## Computed minimum direct gap, ionisation energy and electron affinity across films that contain silicon

The table below lists the minimum direct gap, ionisation energy and electron affinity of 9 films that contain silicon. I calculate all values with PBEsol in VASP 6.6.1. Before these calculations, PBE serves to relax the crystal structures.

| crystal | crystal structure | film | minimum direct gap (eV) | ionisation energy (eV) | electron affinity (eV) |
|---|---|---|---|---|---|
| Si7Ge(010) | Cmm2 | 9.5 Å, H-capped | 0.89 | 4.568 | 3.9 |
| TiSiO4(100) | Pmn2_1 | 8.5 Å | 2.15 | 6.262 | 4.1 |
| SnSiO4(010) | Cmmm | 6.5 Å | 1.54 | 7.572 | 6.0 |
| MgSiP2(010) | Pna2_1 | 4.0 Å | 1.67 | 5.935 | 4.3 |
| SiO2(110) | C222_1 | 8.8 Å | 2.54 | 7.186 | 4.6 |
| SiGe3Sn2(010) | Cm | 4.3 Å, H-capped | 1.91 | 4.954 | 3.3 |
| Si2GeSn(11-20) | R3m | 6.2 Å, H-capped | 1.34 | 4.760 | 3.4 |
| SiGeN2O(010) | Cc | 5.7 Å | 2.00 | 6.402 | 4.5 |
| Si2Sn(010) | Imm2 | 6.2 Å, H-capped | 1.02 | 4.810 | 3.8 |

Crystals with a higher ionisation energy mostly have a larger minimum direct gap as well, though not without exception. SnSiO4(010) and TiSiO4(100) go against this: SnSiO4(010) has the higher ionisation energy (7.572 eV against 6.262 eV), yet its minimum direct gap is smaller, 1.54 eV against 2.15 eV. The crystals that contain oxygen (4 of them) have a mean minimum direct gap of 2.06 eV, the others one of 1.37 eV. SiO2(110) has the largest minimum direct gap in the table, 2.54 eV, and Si7Ge(010) the smallest, 0.89 eV.